# Point defects in crystals that contain selenium: gap between filled and empty levels and maximum atomic spin moment

The table lists the gap between filled and empty levels and maximum atomic spin moment of 6 point defects in crystals that contain selenium, calculated with r2SCAN in GPAW 26.7.0.

<table>
<tr><th>crystal</th><th>crystal structure</th><th>defect</th><th>gap between filled and empty levels (eV)</th><th>max. spin moment of an atom (μB)</th></tr>
<tr><td>In2Se3</td><td>P6_1</td><td>Se-on-In antisite (4-fold site), cell of 30 atoms</td><td>0.65</td><td>0.22</td></tr>
<tr><td>Mg3TeSeS</td><td>Imm2</td><td>As-doped, cell of 30 atoms</td><td>0.70</td><td>0.27</td></tr>
<tr><td>Tl3AsSe3</td><td>R3m</td><td>I-doped, cell of 28 atoms</td><td>0.22</td><td>0.15</td></tr>
<tr><td>GaCuSe2</td><td>I-42d</td><td>25% Mo</td><td>0.00</td><td>0.83</td></tr>
<tr><td>ReSeS</td><td>F-43m</td><td>Br-doped, cell of 24 atoms</td><td>0.00</td><td>0.28</td></tr>
<tr><td>MgSe2</td><td>Pa-3</td><td>I-doped, cell of 24 atoms</td><td>0.81</td><td>0.29</td></tr>
</table>

No clear relation between maximum atomic spin moment and gap between filled and empty levels is apparent in this table.